Density and volume per atom of crystals that contain arsenic

We calculated the density and volume per atom of 8 crystals that contain arsenic. The method was BLYP. The calculations ran in the unnamed plane-wave code. The mean atomic mass is not a result of the calculations. It follows from the formula.

\begin{tabular}{lrrrr}
\hline
crystal & structure & density (g/cm³) & volume per atom (Å³) & mean atomic mass (u) \\
\hline
SnAs & rock salt & 6.1 & 26.5 & 96.82 \\
InAs & zinc blende & 5.0 & 31.5 & 94.87 \\
GaAs & I-4m2 & 5.6 & 21.6 & 72.32 \\
GaAs & Pmmm & 5.4 & 22.3 & 72.32 \\
GaAs & zinc blende & 4.8 & 25.2 & 72.32 \\
ScAs & rock salt & 4.6 & 21.5 & 59.94 \\
AlAs & zinc blende & 3.5 & 24.3 & 50.95 \\
BAs & zinc blende & 4.9 & 14.5 & 42.87 \\
\hline
\end{tabular}

The density and the mean atomic mass tend to rise together. There may be exceptions. Not every pair follows the trend. For GaAs (I-4m2), the density is 5.6 g/cm³ and the mean atomic mass is 72.32 u. For InAs, they are 5.0 g/cm³ and 94.87 u. So GaAs (I-4m2) has the higher density but the lower mean atomic mass. Why is InAs less dense than GaAs (I-4m2), although its atoms are heavier? Density equals mean atomic mass divided by volume per atom. The volume per atom of InAs is 31.5 Å³, against 21.6 Å³ for GaAs (I-4m2). That difference accounts for the lower density. No crystal in the table has a density above that of SnAs, which is 6.1 g/cm³. No crystal has one below that of AlAs, which is 3.5 g/cm³. Look at BAs 4.9 g/cm³, AlAs 3.5 g/cm³, GaAs (zinc blende) 4.8 g/cm³, InAs 5.0 g/cm³. Going down the group, the density neither rises nor falls throughout. BLYP usually gives volumes slightly larger than measured ones. So its densities are slightly too low.